Calculated density, maximum atomic spin moment and volume per atom of crystals that contain cobalt

The table below lists the density, maximum atomic spin moment and volume per atom of 13 crystals that contain cobalt, calculated with r2SCAN+rVV10 in the unnamed plane-wave code. Unlike the other columns, the mean atomic mass requires no calculation, as it is fixed by the formula.

| crystal | structure | density (g/cm³) | max. spin moment of an atom (μB) | mean atomic mass (u) | volume per atom (Å³) |
|---|---|---|---|---|---|
| MnCo5Pd2 | I4/mmm | 9.482 | 3.8 | 70 | 12.312 |
| Fe4Co3Pd | Im-3m | 8.740 | 3.2 | 63 | 12.031 |
| Cs2NaCoF6 | R-3m | 4.650 | 3.1 | 46 | 16.489 |
| FeCo | CsCl type | 8.424 | 3.1 | 57 | 11.312 |
| FeCo3Ge | Cmcm | 8.938 | 3.0 | 61 | 11.343 |
| Fe2CoPt | Immm | 12.088 | 3.0 | 91 | 12.559 |
| Co2As2O7 | C2/m | 4.866 | 2.7 | 35 | 11.780 |
| Al2CoO4 | spinel | 4.459 | 2.4 | 25 | 9.411 |
| CoRh | WC type | 10.798 | 2.2 | 81 | 12.444 |
| Co7Ni2 | P-31m | 9.252 | 2.0 | 59 | 10.568 |
| TaCo5 | C2/m | 11.322 | 1.8 | 79 | 11.626 |
| BaCo2O3 | Cmmm | 5.798 | 1.0 | 51 | 14.472 |
| MgCoO3 | R-3 | 4.723 | 0.7 | 26 | 9.228 |

- The density ranges from 4.459 g/cm³ for Al2CoO4 to 12.088 g/cm³ for Fe2CoPt.
- There is a broad tendency for a higher density to go with a higher mean atomic mass.
- Co7Ni2 and Fe4Co3Pd go against this tendency. Co7Ni2 has the higher density (9.252 g/cm³ against 8.740 g/cm³), yet its mean atomic mass is lower (59 u against 63 u).
- Density is the mean atomic mass divided by the volume per atom, so Fe4Co3Pd can be less dense than Co7Ni2 despite its heavier atoms. Each atom of Fe4Co3Pd occupies 12.031 Å³, compared with 10.568 Å³ for Co7Ni2.
- Averaged over the 4 crystals that contain oxygen, the density is 4.962 g/cm³. The remaining crystals average 9.299 g/cm³.